Here are calculated surface energy and mean nearest-neighbour distance for 15 films with (11-20) faces. The calculations were done with PET-MAD-S 1.6 in UPET 0.3.1.

```
crystal            crystal structure    film  surface energy (J/m²)  mean nearest-neighbour distance (Å)
HfWN2(11-20)                   P-6m2   4.4 Å                   2.69                               2.1018
WP(11-20)                    WC type   8.0 Å                   2.42                               2.4019
Ti(11-20)                     P6/mmm   9.1 Å                   2.30                               2.6596
NbGaC2(11-20)                  P-3m1   3.5 Å                   1.80                               1.9992
NbInSi2(11-20)                   R3m   6.9 Å                   1.01                               2.5400
InAg3(11-20)                   P-6m2   9.2 Å                   0.70                               2.8221
Si2GeC(11-20)                   P3m1   7.0 Å                   0.57                               2.0356
Ga2SbAs(11-20)                   R3m  10.6 Å                   0.57                               2.4954
Al2SbP(11-20)                   P3m1   8.2 Å                   0.55                               2.4156
AlGa2SbAs2(11-20)               P3m1   4.1 Å                   0.54                               2.4429
SnPbTeS(11-20)                   R3m   6.6 Å                   0.42                               2.7299
AlAgS2(11-20)                   P3m1   8.7 Å                   0.41                               2.3255
GaInTe2(11-20)                  R-3m   6.3 Å                   0.33                               2.8233
ZnHgSe2(11-20)                   R3m   8.3 Å                   0.26                               2.4679
LiCl(11-20)                 wurtzite  11.8 Å                   0.24                               2.3228
```

Between mean nearest-neighbour distance and surface energy there is no clear pattern in this table. WP(11-20) and Al2SbP(11-20) are close in mean nearest-neighbour distance, at 2.4019 Å and 2.4156 Å, yet their surface energies are 2.42 J/m² and 0.55 J/m².